For 8 crystals of two elements, we calculated shear modulus, static permittivity, volume per atom and electronic permittivity with r2SCAN+D3(BJ)-ATM, using the unnamed code. The results are given in the following table.

| crystal | structure | shear modulus (GPa) | static relative permittivity | volume per atom (Å³) | electronic relative permittivity |
|---|---|---|---|---|---|
| SiO2 | rutile | 229.1 | 10.4 | 7.8 | 3.252 |
| Al2O3 | R-3c | 167.6 | 9.8 | 8.4 | 3.053 |
| GeO2 | rutile | 149.9 | 12.7 | 9.3 | 3.991 |
| AlP | wurtzite | 50.0 | 9.5 | 20.4 | 7.373 |
| V2O5 | Pmmn | 38.6 | 17.3 | 12.5 | 5.135 |
| MgCl2 | R-3m | 13.3 | 5.2 | 22.3 | 2.740 |
| ZnCl2 | R-3m | 12.9 | 8.6 | 21.2 | 3.345 |
| CdCl2 | R-3m | 10.7 | 6.4 | 25.0 | 3.239 |

At the upper end of the shear modulus column stands SiO2 with 229.1 GPa. At the lower end stands CdCl2 with 10.7 GPa. The shear modulus and the volume per atom tend to move in opposite directions: a higher shear modulus usually comes with a smaller volume per atom. Against this trend, AlP has a higher shear modulus than V2O5 (50.0 GPa versus 38.6 GPa), and still the volume per atom of AlP is larger: 20.4 Å³ against 12.5 Å³. If the table is split into the 4 crystals that contain oxygen and the remainder, the mean shear modulus is 146.3 GPa in the first group and 21.7 GPa in the second.